## Tabulated density, net spin moment per atom and volume per atom of crystals that contain nitrogen

Listed below are 6 crystals that contain nitrogen together with their density, net spin moment per atom and volume per atom. These values were obtained from r2SCAN calculations in the unnamed code. The mean atomic mass is included for reference. It is determined by the formula, not by the calculations.

```
crystal          mean atomic mass (u)  density (g/cm³)  net moment per atom (μB)  volume per atom (Å³)
Er3InN (Pm-3m)                  126.1              9.7                      1.68                 21.70
Hf3VN4 (Pm-3m)                   80.3             11.9                      0.32                 11.20
Ti3CrN4 (Pm-3m)                  31.5              5.6                      0.31                  9.34
TiCrN2 (P4/mmm)                  32.0              5.8                      0.64                  9.22
TiCr3N4 (Pm-3m)                  32.5              5.9                      1.05                  9.16
CrN (rock salt)                  33.0              6.0                      1.47                  9.15
```

The largest net spin moment per atom in the table belongs to Er3InN (1.68 μB). The smallest belongs to Ti3CrN4 (0.31 μB). A tendency is apparent: where the net spin moment per atom is larger, the mean atomic mass is usually higher as well. One exception is TiCr3N4, compared with Hf3VN4. Although the net spin moment per atom of TiCr3N4 is larger (1.05 μB against 0.32 μB), its mean atomic mass (32.5 u) is lower than that of Hf3VN4 (80.3 u). A mean net spin moment per atom of 0.67 μB is obtained for the 3 crystals that contain titanium, against 1.16 μB for all others.